Table of volume per atom and band gap for crystals of three elements

The following table holds results for 13 crystals of three elements, namely their volume per atom and band gap. These were computed with HSE06+D3 in VASP 6.6.1. The mean atomic mass in the table is not a result of the calculations. It follows directly from the chemical formula.

| crystal | volume per atom (Å³) | band gap (eV) | mean atomic mass (u) |
|---|---|---|---|
| Sb2Te2Se (P-1) | 30.53 | 0.42 | 115.54 |
| SiSbTe3 (R-3) | 32.39 | 1.00 | 106.53 |
| AlGaTe5 (Cm) | 32.94 | 1.12 | 104.96 |
| ZrSeS (P2/m) | 24.64 | 1.15 | 67.42 |
| In8Se7S (R3m) | 29.90 | 1.24 | 93.96 |
| AlIn3Se4 (Cm) | 28.80 | 1.59 | 85.92 |
| BiSbS4 (Cm) | 24.08 | 1.72 | 76.50 |
| NbBr2O (C2) | 23.41 | 1.89 | 67.18 |
| H7C11N (P2_1/c) | 9.29 | 2.91 | 8.06 |
| CuC2N3 (Cmcm) | 14.78 | 3.92 | 21.60 |
| AsNF2 (Cmc2_1) | 15.58 | 4.98 | 31.73 |
| NbInF8 (Amm2) | 12.72 | 6.04 | 35.97 |
| PNF2 (Cmc2_1) | 14.00 | 7.49 | 20.74 |

In this table, a larger band gap mostly goes along with a smaller volume per atom. One exception is AlGaTe5 compared with Sb2Te2Se: its band gap is larger, 1.12 eV against 0.42 eV, but its volume per atom of 32.94 Å³ is larger than the 30.53 Å³ of Sb2Te2Se. Another case that does not follow the tendency is AsNF2 compared with H7C11N. With 4.98 eV, AsNF2 has the larger band gap of the two, against 2.91 eV for H7C11N, but its volume per atom of 15.58 Å³ is larger than the 9.29 Å³ found for H7C11N.